Density and formation energy calculated for crystals that contain hafnium

The following table contains calculated values of density and formation energy for 10 crystals that contain hafnium. The calculations were carried out in VASP with optPBE-vdW. The mean atomic mass is not calculated in the same way as the other columns. It is obtained from the formula alone.

| crystal | structure | density (g/cm³) | formation energy (eV/atom) | mean atomic mass (u) |
|---|---|---|---|---|
| HfTaN2 | P6_3/mmc | 14.3 | -1.439 | 96.86 |
| HfNbN2 | P6_3/mmc | 11.0 | -1.484 | 74.85 |
| ZrHfN2 | P6_3/mmc | 10.3 | -1.926 | 74.43 |
| Hf5Se3S | Cm | 10.2 | -0.998 | 129.05 |
| HfCdO3 | I4/mcm | 8.6 | -2.666 | 67.78 |
| HfMoTe2S2 | P-6m2 | 7.0 | -0.647 | 98.96 |
| Hf3TiSe8 | P-3m1 | 6.6 | -1.309 | 101.26 |
| Hf3SeS5 | R3 | 6.0 | -1.696 | 86.08 |
| Hf2TiSe4S2 | P-3m1 | 6.0 | -1.371 | 87.21 |
| HfTi3Se8 | P-3m1 | 5.5 | -1.200 | 79.49 |

The formation energy ranges from -2.666 eV/atom for HfCdO3 to -0.647 eV/atom for HfMoTe2S2. It can be seen that formation energy and mean atomic mass mostly rise together: the crystals with a higher formation energy usually have a higher mean atomic mass. The trend does not hold everywhere. Compared with HfTaN2, HfTi3Se8 has a higher formation energy (-1.200 eV/atom against -1.439 eV/atom), but its mean atomic mass is lower (79.49 u against 96.86 u).